On the band gap and effective hole mass of crystals of space group R-3m

Calculations with PW91 in FLEUR MaX-R8.1 gave the band gap and effective hole mass of 8 crystals of space group R-3m, which are collected in the table below. Prior to these calculations, PBEsol had been used to relax the crystal structures.

```
crystal  band gap (eV)  hole mass (mₑ)
SrPbF4            4.64            4.70
NaInSe2           1.07            0.60
NaYSe2            1.81            0.43
CdPbSe2           0.36            0.43
ScInN2            1.90            0.41
NaScSe2           1.22            0.37
ScAgS2            1.30            0.32
B                 1.43            0.28
```

The effective hole mass ranged from 0.28 mₑ for B to 4.70 mₑ for SrPbF4. The values did not reveal any clear connection between the effective hole mass and the band gap. With PW91, band gaps generally come out smaller than those found by measurement.